Electron affinity, band gap and ionisation energy of films that contain gallium

The table below holds electron affinity, band gap and ionisation energy for 10 films that contain gallium. All values were calculated with LDA using GPAW 26.7.0. Crystal structures were relaxed with PBE before these calculations.

\begin{tabular}{lrrrrr}
\hline
crystal & crystal structure & film & electron affinity (eV) & band gap (eV) & ionisation energy (eV) \\
\hline
GaInSb2(11-20) & P3m1 & 9.1 Å & 4.11 & 0.9 & 5.0 \\
GaInN2(010) & Pmc2\_1 & 17.7 Å & 5.04 & 0.4 & 5.5 \\
NbGaO4(100) & Cmmm & 13.1 Å & 6.53 & 1.1 & 7.6 \\
GaSb(001) & Pa-3 & 7.5 Å & 4.12 & 0.4 & 4.5 \\
GaInP2(100) & Pmn2\_1 & 6.1 Å & 4.55 & 1.1 & 5.7 \\
Ga4BiSbP2(11-20) & – & 8 Å, Bi at the surface & 3.98 & 0.9 & 4.9 \\
GaInSbP(11-20) & R3m & 6.4 Å & 4.81 & 0.2 & 5.0 \\
Ga3BiAs2(100) & I-4m2 & 8.5 Å & 4.35 & 0.2 & 4.5 \\
AlGaSbAs(11-20) & R3m & 10.6 Å & 4.54 & 0.5 & 5.1 \\
Ga4As3P(010) & Cm & 6.0 Å & 4.91 & 0.4 & 5.3 \\
\hline
\end{tabular}

Range of electron affinity: from 3.98 eV for Ga4BiSbP2(11-20) to 6.53 eV for NbGaO4(100). Where the ionisation energy is higher, the electron affinity is mostly larger too. GaInSb2(11-20) vs Ga3BiAs2(100): the ionisation energy of GaInSb2(11-20) is higher (5.0 eV vs 4.5 eV), its electron affinity smaller (4.11 eV vs 4.35 eV). Contrary to the trend. One more deviation concerns GaInP2(100) and Ga4As3P(010). Of the two, GaInP2(100) has the higher ionisation energy, 5.7 eV to 5.3 eV. Its electron affinity (4.55 eV) is nevertheless smaller than that of Ga4As3P(010) (4.91 eV). Crystals that contain antimony: 5, mean electron affinity 4.31 eV. All others: mean 5.08 eV.